**Calculated gap between filled and empty levels, maximum shift of a host atom and outward shift of the neighbours for point defects in crystals that contain oxygen**

Listed below are 17 point defects in crystals that contain oxygen with their gap between filled and empty levels, maximum shift of a host atom and outward shift of the neighbours, as calculated with r2SCAN in the unnamed plane-wave code.

\begin{tabular}{lrrrrr}
\hline
crystal & crystal structure & defect & gap between filled and empty levels (eV) & max. shift of a host atom (Å) & mean outward shift of neighbours (Å) \\
\hline
Sr2ZnMoO6 & I4/m & Sr vacancy, cell of 29 atoms & 0.00 & 0.324 & 0.1 \\
NiSbO3 & R3 & Sb vacancy (site 1 of 2), cell of 39 atoms & 0.00 & 0.382 & 0.3 \\
ZnCdO2 & Cm & Cd vacancy, +3\% biaxial strain in the (10-10) plane, cell of 35 atoms & 0.00 & 0.267 & 0.2 \\
ZrSO & P4/nmm & Zr vacancy, cell of 47 atoms & 0.00 & 0.608 & 0.1 \\
Mg6NiO8 & Fm-3m & Mg vacancy, cell of 29 atoms & 0.00 & 0.090 & 0.1 \\
LaCuO2 & R-3m & Cu vacancy, −1.5\% biaxial strain in the (0001) plane, cell of 27 atoms & 0.00 & 0.137 & 0.1 \\
ScInCdO4 & R3m & Cd vacancy, cell of 48 atoms & 0.11 & 0.104 & 0.0 \\
Al2O3 & R-3c & Al vacancy, cell of 39 atoms & 0.16 & 0.278 & 0.2 \\
PbTiO3 & P4mm & O vacancy (next to 2 Ti), +2\% biaxial strain in the (001) plane, cell of 39 atoms & 0.26 & 0.195 & 0.2 \\
Zr2HfTiO8 & C222 & O vacancy (next to 1 Hf, 1 Ti and 1 Zr), cell of 35 atoms & 0.50 & 0.102 & 0.0 \\
ZnCdSn2O6 & R3 & Sn-on-Zn antisite, cell of 40 atoms & 0.75 & 0.199 & 0.1 \\
MgZn7O8 & Amm2 & Mg-on-Zn antisite (site 3 of 4), cell of 32 atoms & 1.55 & 0.017 & 0.0 \\
MgZn4O5 & R3m & O vacancy (site 4 of 5), cell of 29 atoms & 1.74 & 0.273 & -0.2 \\
MgZnO2 & R3m & O vacancy (next to 3 Mg and 1 Zn), cell of 27 atoms & 2.35 & 0.296 & -0.1 \\
HfTiPb2O6 & Pmm2 & Hf-on-Ti antisite, cell of 40 atoms & 2.82 & 0.125 & 0.1 \\
Mg7ZnO8 & Cmmm & Zn-on-Mg antisite (site 4 of 4), cell of 64 atoms & 4.41 & 0.026 & 0.0 \\
Si2GeO6 & C2 & O vacancy (site 2 of 3), cell of 35 atoms & 5.42 & 0.423 & -0.3 \\
\hline
\end{tabular}

Of the crystals listed, the Zr vacancy in ZrSO had the largest maximum shift of a host atom, 0.608 Å, and the Mg-on-Zn antisite in MgZn7O8 had the smallest maximum shift of a host atom, 0.017 Å. The gap between filled and empty levels and the maximum shift of a host atom showed no evident connection among these crystals.